**Computed minimum direct gap, mean nearest-neighbour distance and density of selected crystals that contain vanadium**

Calculations with SCAN in VASP supplied the minimum direct gap, mean nearest-neighbour distance and density shown below for 8 crystals that contain vanadium. The mean atomic mass requires no calculation beyond the formula itself.

\begin{tabular}{lrrrr}
\hline
crystal & minimum direct gap (eV) & mean nearest-neighbour distance (Å) & density (g/cm³) & mean atomic mass (u) \\
\hline
VAuO3 (R-3) & 0.563 & 1.880 & 8.16 & 59.2 \\
VGaFe2 (Heusler) & 0.603 & 2.444 & 8.58 & 58.1 \\
V2NiRuSi2 (R3m) & 0.362 & 2.371 & 6.20 & 53.0 \\
VAlFe2 (Heusler) & 0.623 & 2.442 & 7.02 & 47.4 \\
VAgO3 (R-3) & 1.626 & 1.871 & 5.83 & 41.4 \\
VCuO3 (R-3) & 0.736 & 1.829 & 5.49 & 32.5 \\
V2MoO8 (Cmm2) & 1.544 & 1.731 & 3.82 & 29.6 \\
LiVO3 (R-3) & 2.847 & 1.795 & 3.65 & 21.2 \\
\hline
\end{tabular}

The mean nearest-neighbour distance ranges from 1.731 Å for V2MoO8 to 2.444 Å for VGaFe2. As a rule, though not without exceptions, the crystals whose density is higher also have the larger mean nearest-neighbour distance. Compared with V2NiRuSi2, VAuO3 has the higher density (8.16 g/cm³ against 6.20 g/cm³) and yet the smaller mean nearest-neighbour distance (1.880 Å against 2.371 Å).